### Ionisation energy, energy above the bulk and electron affinity computed for sheets that contain selenium

What follows are calculated ionisation energy, energy above the bulk and electron affinity for 9 sheets that contain selenium. I did the calculations in GPAW 26.7.0 at the PBE+D3(BJ) level.

| crystal | form | ionisation energy (eV) | energy above the bulk (J/m²) | electron affinity (eV) |
|---|---|---|---|---|
| W2TeSe3 | 2 layers | 4.442 | 0.61 | 3.42 |
| WMoSe4 | 2 layers | 5.000 | 0.58 | 3.85 |
| W2MoSe2S4 | single layer | 5.519 | 0.55 | 3.78 |
| InSb2Se4Br | single layer | 5.593 | 0.47 | 4.39 |
| Bi2Sb4Te7Se2 | single layer | 4.984 | 0.44 | 4.36 |
| Zr2Hf2Se3S5 | 2 layers | 5.829 | 0.43 | 5.27 |
| Bi2Sb4Te3Se6 | 2 layers | 5.196 | 0.41 | 4.71 |
| GeSnSe2S2 | single layer | 5.845 | 0.35 | 5.55 |
| Y2Se3 | 2 layers | 6.520 | 0.34 | 4.71 |

As far as I can see, electron affinity tends to drop as energy above the bulk rises in this set. Compare Zr2Hf2Se3S5 with Y2Se3. The energy above the bulk of Zr2Hf2Se3S5 is 0.43 J/m², that of Y2Se3 0.34 J/m², but the electron affinity of Zr2Hf2Se3S5, 5.27 eV, is larger than that of Y2Se3, 4.71 eV. The 3 crystals that contain tungsten have a mean energy above the bulk of 0.58 J/m². For the others it is 0.41 J/m². The spread in energy above the bulk is set by W2TeSe3, at 0.61 J/m², and Y2Se3, at 0.34 J/m².